## Maximum atomic spin moment and density of states near the Fermi level of crystals of space group R-3m

Listed here are 13 crystals of space group R-3m together with their maximum atomic spin moment and density of states near the Fermi level, each obtained from a PBEsol calculation in VASP.

| crystal | max. spin moment of an atom (μB) | DOS within 0.2 eV of the Fermi level (states/eV per atom) |
|---|---|---|
| MgFeO2 | 3.5 | 0.42 |
| Mn2ZnNi4Si | 3.2 | 0.62 |
| Fe6SiSn | 2.5 | 0.73 |
| In2Fe4Co | 2.4 | 0.65 |
| Fe3Co | 2.4 | 0.75 |
| Ga2Fe3Mo3 | 2.0 | 0.73 |
| Co2Ni2Pt | 1.8 | 1.23 |
| CoNi3 | 1.6 | 1.23 |
| Co2Cu2Ag | 1.6 | 0.56 |
| Ti2Fe4PbC | 0.9 | 0.93 |
| LaCeH4 | 0.7 | 1.31 |
| Cu5Ru | 0.6 | 0.95 |
| Co4SiGe | 0.5 | 1.40 |

Co4SiGe shows the highest density of states near the Fermi level in the table (1.40 states/eV per atom), while the lowest belongs to MgFeO2 (0.42 states/eV per atom). Where the density of states near the Fermi level is higher, the maximum atomic spin moment is mostly smaller. Not every pair follows the pattern. For Fe3Co and Co2Cu2Ag, the densities of states near the Fermi level are 0.75 states/eV per atom and 0.56 states/eV per atom, so Fe3Co has the higher density of states near the Fermi level, yet the maximum atomic spin moments are 2.4 μB and 1.6 μB, and the maximum atomic spin moment of Fe3Co is the larger one. Averaged over the 6 crystals that contain iron, the density of states near the Fermi level is 0.70 states/eV per atom, compared with 1.04 states/eV per atom for the rest.